Calculated Poisson's ratio and maximum zone-centre phonon frequency without LO shift for crystals of three elements

We ran PET-OMAD-S calculations in UPET on 9 crystals of three elements, and the table shows the resulting Poisson's ratio and maximum zone-centre phonon frequency without LO shift. Unlike the other columns, the mean atomic mass comes straight from the formula rather than from the calculations.

```
crystal           mean atomic mass (u)  Poisson's ratio  max. phonon at Γ, no LO shift (cm⁻¹)
MgHgTe2 (I-42d)                 120.02           0.3969                                 245.8
Hg2AsI (R3m)                    150.75           0.3910                                 197.8
MgAlSi (P4/nmm)                  26.46           0.3557                                 344.2
TiTaRe2 (Pmmm)                  150.31           0.3408                                 315.5
TiAlAg2 (P4mm)                   72.65           0.3286                                 305.5
Si3Ge2Sn (P3m1)                  58.04           0.2868                                 451.2
Nb2SiC (Pmc2_1)                  56.48           0.2813                                 580.1
LiGaC (P6_3/mmc)                 29.56           0.2638                                 658.6
Ti2VC3 (Immm)                    30.45           0.2366                                 674.8
```

As a rule of thumb for this table, a higher maximum zone-centre phonon frequency without LO shift goes along with a lower Poisson's ratio, though not in every case. MgAlSi and TiAlAg2 break the pattern: MgAlSi has the higher maximum zone-centre phonon frequency without LO shift of the two (344.2 cm⁻¹ versus 305.5 cm⁻¹), and still its Poisson's ratio (0.3557) is higher than that of TiAlAg2 (0.3286). MgHgTe2 shows the highest Poisson's ratio in this set, 0.3969, and Ti2VC3 the lowest, 0.2366.